I calculated the band gap and mean nearest-neighbour distance for 13 crystals that contain scandium with r2SCAN, using VASP, and put the results in the table below. The mean atomic mass doesn't come out of the calculations at all. It is fixed by the formula.

```
crystal    structure  band gap (eV)  mean nearest-neighbour distance (Å)  mean atomic mass (u)
ScF3            R-3c            7.0                               2.0217                  25.5
YScO3            R3c            5.1                               2.1049                  36.4
LuScTa2O8         C2            4.3                               1.9525                  59.2
ScAl2N3         P3m1            3.4                               1.9221                  23.5
ScPb2SbO6      Fm-3m            3.2                               2.1643                  67.7
ScInN2          Pmmn            2.2                               2.2580                  46.9
ScGaCu2O4       Imm2            1.7                               1.8910                  38.2
ScAlBiN3        P3m1            0.2                               2.2263                  53.8
La2ScRuO6       I4/m            0.0                               2.1223                  52.0
ScSn3       P6_3/mmc            0.0                               3.1180                 100.3
ScAuGe        P6_3mc            0.0                               2.6772                 104.9
ScPd       CsCl type            0.0                               2.8552                  75.7
ScHf5          P-62m            0.0                               3.1193                 156.2
```

Broadly, the crystals with a higher mean atomic mass are the ones with a smaller band gap, though there are exceptions. LuScTa2O8 doesn't fit that tendency. Its mean atomic mass is higher than that of ScGaCu2O4 (59.2 u against 38.2 u), yet its band gap is larger (4.3 eV against 1.7 eV).